Comparing density, volume per atom and formation energy across crystals that contain tantalum

The density, volume per atom and formation energy shown below were not measured but calculated, with MACE-MPA-0 in MACE, for 12 crystals that contain tantalum. The mean atomic mass is listed only for comparison, since it can be found from the formula without any calculation.

| crystal | structure | density (g/cm³) | volume per atom (Å³) | formation energy (eV/atom) | mean atomic mass (u) |
|---|---|---|---|---|---|
| Hf2Ta3CrC6 | Cm | 12.6 | 11.216 | -0.64 | 85.3 |
| HfTaMoC3 | P3m1 | 12.0 | 11.314 | -0.55 | 81.9 |
| TaZn2 | cubic Laves | 11.6 | 14.832 | -0.10 | 103.9 |
| TaCr2 | cubic Laves | 11.3 | 13.898 | -0.13 | 95.0 |
| TaNbC2 | Ama2 | 10.5 | 11.733 | -0.23 | 74.5 |
| TaNbC2 | Pm | 10.1 | 12.285 | -0.12 | 74.5 |
| TaWMo2P4 | Pmm2 | 9.8 | 14.457 | -0.63 | 85.1 |
| Ta2VWSi6Ge2 | I4mm | 8.8 | 14.333 | -0.31 | 75.9 |
| TaSiC2 | Pmm2 | 8.5 | 11.435 | 0.43 | 58.3 |
| TaNb2P3 | Fdd2 | 8.2 | 15.516 | -0.94 | 76.6 |
| Ta4Al11Ni | C222 | 7.4 | 15.216 | -0.32 | 67.5 |
| TaNb7P8 | P2/m | 6.9 | 16.328 | -0.61 | 67.4 |

Of all the crystals listed, TaSiC2 has the highest formation energy (0.43 eV/atom) and TaNb2P3 the lowest (-0.94 eV/atom). For these crystals, the formation energy varies without any clear link to the volume per atom. Averaged over the 3 crystals that contain phosphorus, the formation energy is -0.73 eV/atom. For all the other crystals, the average is -0.22 eV/atom. Two crystals can be alike in one property and quite different in another. HfTaMoC3 and TaSiC2 have nearly the same volume per atom, 11.314 Å³ and 11.435 Å³, but their formation energy differs clearly, at -0.55 eV/atom and 0.43 eV/atom.